Calculated ionisation energy, band gap and electron affinity of films that contain phosphorus

We report the calculated ionisation energy, band gap and electron affinity of 8 films that contain phosphorus. All values come from PBE runs in GPAW. These calculations start from structures relaxed with PBEsol.

```
crystal         crystal structure    film  ionisation energy (eV)  band gap (eV)  electron affinity (eV)
BaNaP(10-10)                P-62m   6.8 Å                     2.6            0.5                   2.055
Al3In2P5(100)                Imm2   4.0 Å                     5.8            2.1                   3.667
Ga2SbP(11-20)                P3m1   8.1 Å                     4.8            1.1                   3.709
AlGa2AsP2(010)                 Cm   3.9 Å                     5.6            1.9                   3.714
NbP(110)                   I4_1md   8.2 Å                     3.9            0.0                   3.905
Ga5As3P2(100)                Imm2   7.9 Å                     5.0            1.1                   3.907
Al2AsP(010)                Pmc2_1   6.8 Å                     5.3            1.4                   3.921
In3Sb2P(010)                 Imm2  20.1 Å                     4.5            0.2                   4.313
```

In most cases, the ionisation energy is higher where the band gap is larger. BaNaP(10-10) departs from this trend: its band gap of 0.5 eV exceeds the 0.0 eV of NbP(110), yet its ionisation energy of 2.6 eV is lower than the 3.9 eV of NbP(110). Crystals that contain aluminium, 3 in number, average 5.6 eV in ionisation energy, while the rest average 4.2 eV. Al3In2P5(100) has the highest ionisation energy in the table at 5.8 eV, while BaNaP(10-10) has the lowest at 2.6 eV.